**Worked example: densities for crystals of space group Cmmm**

This exercise uses calculated data for 10 crystals of space group Cmmm. The table gives densities, obtained with PBE in the unnamed code. The mean atomic mass is not a calculated result. It follows directly from the chemical formula.

```
crystal,mean atomic mass (u),density (g/cm³)
Ge5F,63.7,4.33
CaS2,34.7,2.54
HfMo,137.2,12.39
Al2ClF,27.1,2.42
Ca,40.1,1.59
GeP4,39.3,3.67
Rb3NaO2,51.9,2.98
SbP5,46.1,4.01
La2ZrO3,69.5,3.54
Hg6H,172.1,11.71
```

Look at the column for the density. Its largest entry, 12.39 g/cm³, is that of HfMo. Its smallest entry, 1.59 g/cm³, is that of Ca. There is a general trend between the density and the mean atomic mass. It is not strict, but a higher density mostly means a higher mean atomic mass.

An example against the trend is CaS2 compared with Ca. With 2.54 g/cm³ against 1.59 g/cm³, CaS2 has the higher density. Its mean atomic mass, however, is lower: 34.7 u against 40.1 u. Here Ca has heavier atoms than CaS2. One might therefore expect Ca to be denser. But its atoms occupy 41.9 Å³ each, against 22.7 Å³ for CaS2. The extra volume more than offsets the extra mass.